### Crystals of space group I4/mcm: birefringence, refractive index and formation energy

For 8 crystals of space group I4/mcm I ran PBEsol calculations in Quantum ESPRESSO. The table gives the resulting birefringence, refractive index and formation energy.

| crystal | birefringence, extraordinary less ordinary index | long-wavelength refractive index | formation energy (eV/atom) |
|---|---|---|---|
| KIF4 | 0.0546 | 1.54 | -2.0341 |
| CsHF2 | 0.0014 | 1.47 | -2.3323 |
| SrZrO3 | 0.0323 | 2.16 | -3.3931 |
| NaAuF4 | 0.0434 | 1.60 | -1.7637 |
| KClF4 | 0.1110 | 1.51 | -1.5340 |
| SrHfO3 | 0.0322 | 2.09 | -3.4847 |
| KHCl2 | -0.1423 | 1.62 | -1.3397 |
| K3ZnH5 | 0.0192 | 1.77 | -0.2646 |

In this table the formation energy does not follow the refractive index in any clear way. Averaged over the 4 crystals that contain potassium, the formation energy is -1.2931 eV/atom. For the others it is -2.7435 eV/atom. Of all entries, K3ZnH5 has the highest formation energy (-0.2646 eV/atom) and SrHfO3 the lowest (-3.4847 eV/atom).